**Computed band gap and surface energy for films with (11-20) faces**

We report the calculated band gap and surface energy of 14 films with (11-20) faces. All values come from PBE runs in GPAW 26.7.0.

<table>
<tr><th>crystal</th><th>crystal structure</th><th>film</th><th>band gap (eV)</th><th>surface energy (J/m²)</th></tr>
<tr><td>Mg2ZnCdS4(11-20)</td><td>P3m1</td><td>8.1 Å</td><td>2.588</td><td>0.4</td></tr>
<tr><td>Zn3Te2Se(11-20)</td><td>P3m1</td><td>4.3 Å</td><td>2.356</td><td>0.2</td></tr>
<tr><td>AlAgO2(11-20)</td><td>R-3m</td><td>7.3 Å</td><td>1.390</td><td>1.2</td></tr>
<tr><td>Cd2AsBr(11-20)</td><td>P3m1</td><td>6.7 Å</td><td>1.107</td><td>0.2</td></tr>
<tr><td>Al3AsP2(11-20)</td><td>P3m1</td><td>9.9 Å</td><td>0.938</td><td>0.8</td></tr>
<tr><td>AlInSbAs(11-20)</td><td>R3m</td><td>8.7 Å</td><td>0.919</td><td>0.3</td></tr>
<tr><td>Ga3AlAs4(11-20)</td><td>P3m1</td><td>6.1 Å</td><td>0.907</td><td>0.6</td></tr>
<tr><td>InAu2BiSb2(11-20)</td><td>R3m</td><td>4.6 Å</td><td>0.545</td><td>0.3</td></tr>
<tr><td>Al3CuAg(11-20)</td><td>P3m1</td><td>6.4 Å</td><td>0.000</td><td>0.8</td></tr>
<tr><td>TaNbP2(11-20)</td><td>P-6m2</td><td>10.0 Å</td><td>0.000</td><td>2.4</td></tr>
<tr><td>TiNbN2(11-20)</td><td>P3m1</td><td>8.0 Å</td><td>0.000</td><td>1.3</td></tr>
<tr><td>InNiCu(11-20)</td><td>P3m1</td><td>6.3 Å</td><td>0.000</td><td>1.1</td></tr>
<tr><td>Re(11-20)</td><td>hcp</td><td>5.5 Å</td><td>0.000</td><td>3.3</td></tr>
<tr><td>Ni2Ru2SiGe(11-20)</td><td>P3m1</td><td>6.2 Å</td><td>0.000</td><td>1.6</td></tr>
</table>

In most cases, the surface energy is lower where the band gap is larger. AlAgO2(11-20) departs from this trend: its band gap of 1.390 eV exceeds the 0.545 eV of InAu2BiSb2(11-20), yet its surface energy of 1.2 J/m² is higher than the 0.3 J/m² of InAu2BiSb2(11-20).